Listed below are 14 point defects in crystals that contain tungsten with their density of states near the Fermi level, maximum shift of a host atom and outward shift of the neighbours, as obtained from PBE calculations in VASP 6.6.1.

\begin{tabular}{lrrrrr}
\hline
crystal & crystal structure & defect & DOS within 0.4 eV of the Fermi level (states/eV per atom) & max. shift of a host atom (Å) & mean outward shift of neighbours (Å) \\
\hline
NbWMoSi6 & I4mm & Nb vacancy, cell of 35 atoms & 0.28 & 0.08 & -0.047 \\
WP & WC type & W vacancy, cell of 35 atoms & 0.40 & 0.06 & -0.060 \\
NbWSi4 & C2/m & W-on-Nb antisite, cell of 36 atoms & 0.26 & 0.02 & -0.014 \\
TaNbWP3 & P3m1 & P-on-W antisite, cell of 24 atoms & 0.32 & 0.07 & -0.006 \\
W3MoSi8 & Cmmm & Mo-on-W antisite (site 1 of 2), cell of 36 atoms & 0.13 & 0.00 & -0.003 \\
Nb2WCN2 & P3m1 & Nb vacancy (next to 3 C and 3 N), cell of 23 atoms & 0.23 & 0.12 & 0.068 \\
WMo7N8 & Cm & Mo vacancy (site 4 of 5), cell of 31 atoms & 0.43 & 0.13 & -0.003 \\
W3Si5Ge & Fmm2 & Ge-on-W antisite (next to 3 Ge and 7 Si), cell of 27 atoms & 0.24 & 0.08 & 0.056 \\
Hf2TiWSi8 & C222 & Si vacancy (next to 2 Hf, 9 Si, 2 Ti and 1 W), cell of 23 atoms & 0.35 & 1.24 & -0.094 \\
W4Si7Ge & Amm2 & Si vacancy (site 1 of 5), cell of 23 atoms & 0.34 & 0.18 & -0.033 \\
NbAlWC & P-6m2 & Al vacancy (next to 6 Al and 6 Nb), cell of 31 atoms & 0.48 & 0.08 & -0.010 \\
ReWO6 & P4/mmm & W-on-Re antisite, cell of 32 atoms & 0.14 & 0.02 & 0.016 \\
Al5W & P6\_322 & W vacancy, cell of 35 atoms & 0.27 & 0.05 & -0.001 \\
Ir3WO8 & Cmmm & O vacancy (site 3 of 3), cell of 23 atoms & 0.46 & 0.13 & -0.103 \\
\hline
\end{tabular}

The outward shift of the neighbours ranges from -0.103 Å for the O vacancy in Ir3WO8 to 0.068 Å for the Nb vacancy in Nb2WCN2. A tendency is seen for the density of states near the Fermi level to be lower where the outward shift of the neighbours is larger. Against this tendency, the density of states near the Fermi level of the Mo vacancy in WMo7N8 (0.43 states/eV per atom) is higher than that of the Nb vacancy in NbWMoSi6 (0.28 states/eV per atom), even though the outward shift of the neighbours of the Mo vacancy in WMo7N8 (-0.003 Å) is larger than that of the Nb vacancy in NbWMoSi6 (-0.047 Å). Likewise, a larger outward shift of the neighbours is obtained for the Al vacancy in NbAlWC than for the Si vacancy in Hf2TiWSi8 (-0.010 Å against -0.094 Å), while the density of states near the Fermi level of the Al vacancy in NbAlWC, at 0.48 states/eV per atom, is higher than the 0.35 states/eV per atom computed for the Si vacancy in Hf2TiWSi8.